### Calculated minimum direct gaps of crystals that contain bismuth

Listed below are 12 crystals that contain bismuth with their minimum direct gaps, as obtained from PBE+D3 calculations in CP2K 2026.2. The mean atomic mass is not a calculated result but follows directly from the chemical formula.

\begin{tabular}{lrr}
\hline
crystal & mean atomic mass (u) & minimum direct gap (eV) \\
\hline
Bi3SbTe6 (R3m) & 151.43 & 0.1 \\
Bi6Te4Se3S2 (Cm) & 137.69 & 0.2 \\
Bi4PBrO4 (C2/m) & 101.08 & 0.3 \\
Bi4PIO4 (C2/m) & 105.78 & 0.3 \\
InBiSe3 (P2\_1/m) & 112.14 & 0.4 \\
NaBiS2 (I4\_1/amd) & 74.02 & 0.9 \\
CuBiO2 (P3m1) & 76.13 & 0.9 \\
Bi2S2O (P4/nmm) & 99.62 & 0.9 \\
LiBiO3 (R-3) & 52.78 & 1.1 \\
BaSrBi4O12 (P2/m) & 69.60 & 1.2 \\
BiPF10 (P-1) & 35.83 & 1.8 \\
BiSBr (Pnma) & 106.98 & 2.0 \\
\hline
\end{tabular}

The minimum direct gap ranges from 0.1 eV for Bi3SbTe6 to 2.0 eV for BiSBr. For most crystals in the table, a higher mean atomic mass is accompanied by a smaller minimum direct gap. One deviation is found for BiSBr and NaBiS2. The mean atomic mass is 106.98 u for BiSBr and 74.02 u for NaBiS2, while the minimum direct gap is 2.0 eV and 0.9 eV, so the minimum direct gap of BiSBr is larger despite its higher mean atomic mass. Although the mean atomic mass is almost equal for Bi4PIO4 and BiSBr, at 105.78 u and 106.98 u, the minimum direct gap differs markedly: 0.3 eV for Bi4PIO4 against 2.0 eV for BiSBr.